For 12 point defects in crystals that contain tellurium, the table gives the defect formation energy, outward shift of the neighbours and maximum shift of a host atom that MACE-MPA-0 calculations in MACE yield.

```
crystal       crystal structure                                                                          defect  defect formation energy (eV)  mean outward shift of neighbours (Å)  max. shift of a host atom (Å)
In2TeC                      R3m                                                     C vacancy, cell of 27 atoms                          -2.3                                 0.329                           0.63
Zn2TeSe                      Cm  Se-on-Te antisite, −1.5% biaxial strain in the (11-20) plane, cell of 32 atoms                          -0.6                                -0.136                           0.14
Hf2SiGeTe2                P-4m2                                             Ge-on-Si antisite, cell of 24 atoms                           0.2                                 0.020                           0.03
Al2CdTe4                    I-4                                             Al-on-Cd antisite, cell of 35 atoms                           0.5                                -0.181                           0.18
SiBiTe3                       –                                      Si-on-Bi antisite, sheet, cell of 30 atoms                           1.0                                -0.305                           0.31
GeBi2Te2Se2                   –                     Bi vacancy (next to 3 Se and 3 Te), sheet, cell of 27 atoms                           1.1                                -0.039                           0.55
PtTeSe                     P3m1                                                    Se vacancy, cell of 26 atoms                           1.5                                 0.116                           0.15
Sn4Pb2Te3Se3               P2/m                     Se-on-Pb antisite (next to 4 Se and 2 Te), cell of 24 atoms                           1.6                                -0.036                           0.44
Bi2TeO2                  I4/mmm                                             Te-on-Bi antisite, cell of 25 atoms                           1.9                                -0.124                           0.14
Mg5Te3Se2                  C2/m                                      Mg vacancy (site 3 of 3), cell of 39 atoms                           2.2                                 0.096                           0.12
Mg4TeSe3                     Cm                               Se-on-Mg antisite (site 2 of 4), cell of 32 atoms                           3.4                                 0.058                           0.48
Mg6Te2SeS3                 Pmm2                                      Mg vacancy (site 5 of 6), cell of 23 atoms                           4.5                                 0.196                           0.20
```

The maximum shift of a host atom ranges from 0.03 Å for the Ge-on-Si antisite in Hf2SiGeTe2 to 0.63 Å for the C vacancy in In2TeC. We find no clear pattern between the outward shift of the neighbours and the maximum shift of a host atom in these crystals.

The calculations treat the defects as neutral and take the pure elements as the source and sink of exchanged atoms.